How crystals of space group Cm that contain arsenic compare in band gaps

Using GPAW 26.7.0 and PBE+D3(BJ), we calculated the band gaps for 13 crystals of space group Cm that contain arsenic, and the table shows the results. For the geometry, an earlier relaxation with PBE was used. The average atomic mass comes from the chemical formula rather than from the calculations.

| crystal | mean atomic mass (u) | band gap (eV) |
|---|---|---|
| AlGa3AsP3 | 50.5 | 1.35 |
| Al2Ga4As3P3 | 54.2 | 1.02 |
| Al5Sb2As2P | 55.9 | 0.92 |
| Ga6As5P | 68.7 | 0.43 |
| Al2Ga5InAs8 | 69.8 | 0.22 |
| Ga2In3As2P3 | 72.7 | 0.24 |
| GaIn2AsP2 | 72.7 | 0.00 |
| AlGa3SbAs3 | 72.8 | 0.17 |
| In3Sb3As2P4 | 82.0 | 0.00 |
| GaInAs2 | 83.6 | 0.00 |
| Al3Ga3Bi2SbAs3 | 87.9 | 0.00 |
| Ga3In3Sb4AsP | 95.5 | 0.00 |
| Al3In3Bi2SbAs3 | 99.2 | 0.00 |

Look down the table and a trend appears: crystals whose band gap is larger usually have a mean atomic mass that is lower. AlGa3SbAs3 and GaIn2AsP2 go against this trend. AlGa3SbAs3 has the larger band gap (0.17 eV against 0.00 eV), yet its mean atomic mass is higher, at 72.8 u against 72.7 u. Among the 7 crystals that contain indium, the mean band gap is 0.07 eV. The remaining crystals average 0.65 eV.

With PBE+D3(BJ), calculated band gaps are usually lower than the measured ones.